Here we report calculated mean nearest-neighbour distance, work function and density of states near the Fermi level for 13 films that contain zirconium. All values come from PBEsol calculations run in VASP 6.6.1.

| crystal | crystal structure | film | mean nearest-neighbour distance (Å) | work function (eV) | DOS within 0.2 eV of the Fermi level (states/eV per atom) |
|---|---|---|---|---|---|
| ZrTi2CN2(110) | I4/mmm | 8.8 Å | 2.07 | 3.032 | 0.29 |
| Zr2TiN3(10-10) | – | 8 Å, Ti at the surface | 2.18 | 3.128 | 0.37 |
| Zr3Si2Ge(110) | – | 10 Å, Ge at the surface | 2.68 | 4.398 | 0.40 |
| ZrHfTiN3(010) | Imm2 | 8.9 Å | 2.13 | 2.403 | 0.45 |
| ZrNb2CN2(010) | Immm | 4.5 Å | 2.15 | 2.983 | 0.48 |
| ZrWTe8(100) | P422 | 13.0 Å | 2.84 | 4.772 | 0.59 |
| ZrHfCN(11-20) | P3m1 | 4.8 Å | 2.12 | 3.478 | 0.59 |
| ZrHf2TiN4(010) | C2/m | 4.7 Å | 2.14 | 3.448 | 0.62 |
| ZrHfAl6(100) | I4mm | 4.0 Å | 2.73 | 4.066 | 0.65 |
| ZrTiN2(11-20) | P-6m2 | 4.6 Å | 2.01 | 3.528 | 0.68 |
| ZrNi(010) | Cmcm | 19.7 Å | 2.61 | 3.654 | 0.85 |
| ZrHf(10-10) | R-3m | 5.4 Å | 2.94 | 3.870 | 1.31 |
| Zr3Nb2(11-20) | – | 8 Å, Nb at the surface | 2.75 | 4.170 | 1.40 |

The mean nearest-neighbour distance is largest for ZrHf(10-10) (2.94 Å) and smallest for ZrTiN2(11-20) (2.01 Å). Broadly, where the mean nearest-neighbour distance is larger, the work function is larger too. Compare ZrNb2CN2(010) and ZrTiN2(11-20). ZrNb2CN2(010) has the larger mean nearest-neighbour distance, 2.15 Å against 2.01 Å, yet the work function of ZrNb2CN2(010), at 2.983 eV, is smaller than the 3.528 eV of ZrTiN2(11-20). With a nearly equal mean nearest-neighbour distance (2.13 Å versus 2.12 Å), ZrHfTiN3(010) and ZrHfCN(11-20) still have a markedly different work function, 2.403 eV versus 3.478 eV.